## Density and formation energy of crystals of space group P-3m1: calculated values

Calculations with PBE in VASP gave the density and formation energy for 8 crystals of space group P-3m1, which are tabulated below.

```
crystal    density (g/cm³)  formation energy (eV/atom)
HfTa5C6              14.00                     -0.7213
HfTaVC3              11.32                     -0.6901
TaAlN2                9.99                     -0.9484
HfCu2GeO4             6.58                     -1.3764
VCrAs2                6.49                     -0.3021
CeIn2As2              6.42                     -0.3797
NiRu2Si6              5.43                     -0.3097
K5LiF6                2.45                     -2.6838
```

The formation energy ranged from -2.6838 eV/atom for K5LiF6 to -0.3021 eV/atom for VCrAs2. We found no systematic connection between the density and the formation energy here.